**Results for crystals of two elements: minimum direct gap and shear modulus**

We calculated the minimum direct gap and shear modulus of 7 crystals of two elements with N12, using VASP. The values are collected below.

```
crystal,structure,minimum direct gap (eV),shear modulus (GPa)
K2O,rutile,0.74,8
CaS2,Immm,1.79,16
BaO,rock salt,2.15,37
SrO,P6_3/mmc,2.75,28
SrO,zinc blende,3.45,16
SrO,rock salt,3.47,59
BeO,rock salt,9.11,190
```

BeO has the largest minimum direct gap, at 9.11 eV. K2O has the smallest, at 0.74 eV. The shear modulus mostly follows the minimum direct gap. A crystal whose minimum direct gap is larger usually also has a higher shear modulus. An exception appears with SrO (zinc blende), whose minimum direct gap of 3.45 eV exceeds that of BaO (2.15 eV). Its shear modulus, 16 GPa, is nevertheless lower than that of BaO, 37 GPa.